Calculated minimum direct gaps for crystals that contain caesium

Calculated minimum direct gaps for 16 crystals that contain caesium (HSE06@PBE, GPAW). Geometries: taken from a prior relaxation with PBE. Mean atomic mass comes straight from the formula, not from the calculations.

```
crystal      structure  minimum direct gap (eV)  mean atomic mass (u)
CsBe2BO3F2         R32                      7.7                    28
CsAsH2O4          P2_1                      5.8                    34
CsNbO3            P4mm                      4.2                    55
CsRbGa2S4           C2                      3.9                    61
Cs4KF5            C2/m                      7.5                    67
CsLaNF             R3m                      2.5                    76
Cs4NbGaBr12       R-3m                      1.8                    92
CsYCdSe3          Cmcm                      2.9                    95
Cs4NbTlBr12       R-3m                      2.0                    99
Cs4SnPbSe6          Cm                      1.9                   111
Cs2SnI4Br2      I4/mmm                      1.1                   117
Cs2CdAu4S4        Ibam                      3.1                   118
Cs2GeSnI6         P4/m                      1.0                   122
Cs2RbSn3I9       P-3m1                      0.8                   123
CsPt2Se3          R-3m                      1.7                   127
CsTlI2          P4/mmm                      3.7                   148
```

In crystals whose minimum direct gap is larger, the mean atomic mass is mostly lower. CsTlI2 goes against this: its minimum direct gap is larger than that of Cs4NbGaBr12 (3.7 eV against 1.8 eV), yet its mean atomic mass of 148 u is higher than the 92 u of Cs4NbGaBr12. Cs2CdAu4S4 and Cs4NbTlBr12 likewise break the pattern. Although the minimum direct gap of Cs2CdAu4S4 is larger (3.1 eV against 2.0 eV), its mean atomic mass is higher (118 u against 99 u). Split by whether they contain fluorine: 3 crystals do, with a mean minimum direct gap of 5.9 eV, and the rest average 2.6 eV. CsBe2BO3F2 has the largest minimum direct gap, at 7.7 eV. Cs2RbSn3I9 has the smallest, at 0.8 eV.